**Results for crystals of three elements: density of states near the Fermi level and maximum atomic spin moment**

The table below lists the density of states near the Fermi level and maximum atomic spin moment of 9 crystals of three elements, all calculated with PBE in VASP.

| crystal | structure | DOS within 0.2 eV of the Fermi level (states/eV per atom) | max. spin moment of an atom (μB) |
|---|---|---|---|
| MnCo2Pt | Pmm2 | 1.36 | 3.1 |
| ZnCuO2 | Pmc2_1 | 0.73 | 0.6 |
| Lu2InNi2 | P4/mbm | 0.63 | 0.0 |
| Mn3Co3Pt2 | P-4m2 | 1.47 | 3.3 |
| NiCuIr | Fmm2 | 1.31 | 0.5 |
| GaFe2B2 | Cmmm | 0.36 | 1.4 |
| Co3Cu5Ru2 | P-6m2 | 0.84 | 1.4 |
| MnNi3Pt4 | P4mm | 1.42 | 3.6 |
| Fe2Co2Ni3 | I4mm | 1.00 | 2.6 |

At the top end of the density of states near the Fermi level values sits Mn3Co3Pt2 with 1.47 states/eV per atom. At the bottom end is GaFe2B2 with 0.36 states/eV per atom. The density of states near the Fermi level and the maximum atomic spin moment largely go together in this set: a higher density of states near the Fermi level usually comes with a larger maximum atomic spin moment.

The trend does not hold for NiCuIr and GaFe2B2. Although the density of states near the Fermi level of NiCuIr is higher (1.31 states/eV per atom versus 0.36 states/eV per atom), its maximum atomic spin moment (0.5 μB) is smaller than that of GaFe2B2 (1.4 μB). Of the crystals listed, 3 contain manganese. Their density of states near the Fermi level averages 1.42 states/eV per atom, against 0.81 states/eV per atom for the remaining ones.